**Crystals of space group I-4 that contain arsenic and their band gap and formation energy**

Below are 9 crystals of space group I-4 that contain arsenic. Their band gap and formation energy were calculated with r2SCAN. The program was GPAW. Note the difference between the columns. The mean atomic mass follows from the formula, not from the calculations.

```
crystal     band gap (eV)  mean atomic mass (u)  formation energy (eV/atom)
SiSnPb2As4            0.3                107.61                        0.01
Cd2GePbAs4            0.0                100.54                       -0.12
BeHgSn2As4            0.1                 93.34                       -0.14
BeCdGe2As4            0.6                 70.80                       -0.17
Cd2SiGeAs4            0.6                 78.15                       -0.18
In4As2PN              0.0                 81.76                       -0.24
Be2GeSnAs4            0.9                 63.63                       -0.25
GaIn4As5              0.2                 90.36                       -0.41
Al4As2PN              1.3                 37.84                       -0.76
```

Crystals with a larger band gap mostly have a lower mean atomic mass. Compare SiSnPb2As4 with In4As2PN. SiSnPb2As4 has a band gap of 0.3 eV, In4As2PN one of 0.0 eV. Still, SiSnPb2As4 has a higher mean atomic mass, with 107.61 u against 81.76 u.

These calculations do not settle whether each crystal can be made. Several may exist only on paper.